Calculated density, density of states near the Fermi level and volume per atom for a set of crystals that contain nickel

This screening covered 12 crystals that contain nickel. Their density, density of states near the Fermi level and volume per atom were computed with vdW-DF3-opt1 in Quantum ESPRESSO and are collected in the table.

| crystal | structure | density (g/cm³) | DOS within 0.2 eV of the Fermi level (states/eV per atom) | volume per atom (Å³) |
|---|---|---|---|---|
| NiPd2RuSi4 | Pm | 7.329 | 0.24 | 13.734 |
| AlNi | P2_13 | 5.904 | 0.35 | 12.048 |
| InNiSn | I4/mmm | 8.415 | 0.41 | 19.221 |
| Al2Ni3Cu | P4/mmm | 7.115 | 0.50 | 11.420 |
| Al3Ni2Rh | P-3m1 | 6.694 | 0.54 | 12.455 |
| TaAlNi2 | Heusler | 10.337 | 0.58 | 13.065 |
| Al3CoNi2 | P-3m1 | 6.086 | 0.63 | 11.699 |
| ZrNiGe2 | P4/nmm | 7.718 | 0.64 | 15.878 |
| NiAgSn | I4/mmm | 9.191 | 0.64 | 17.180 |
| NiAuSn | I4/mmm | 12.049 | 0.66 | 17.197 |
| NiPdSn | I4/mmm | 9.856 | 0.69 | 15.939 |
| HfAlNi2 | Heusler | 9.738 | 0.70 | 13.763 |

The density ranges from 5.904 g/cm³ for AlNi to 12.049 g/cm³ for NiAuSn. Sorting the table by volume per atom shows the density mostly increasing along with it. Compare InNiSn and TaAlNi2. The volume per atom of InNiSn (19.221 Å³) is larger than that of TaAlNi2 (13.065 Å³), but the density of InNiSn (8.415 g/cm³) is lower than that of TaAlNi2 (10.337 g/cm³). Likewise, AlNi has a larger volume per atom than Al2Ni3Cu (12.048 Å³ and 11.420 Å³), and yet the density is lower for AlNi, with 5.904 g/cm³ as opposed to 7.115 g/cm³ for Al2Ni3Cu. For any crystal, the density equals the mean atomic mass over the volume per atom. If the mass is given in u and the volume in Å³, a factor of 1.6605 converts the result to g/cm³. If we split the table into crystals that contain tin and those that do not, the 4 in the first group have a mean density of 9.878 g/cm³ and the rest a mean of 7.615 g/cm³.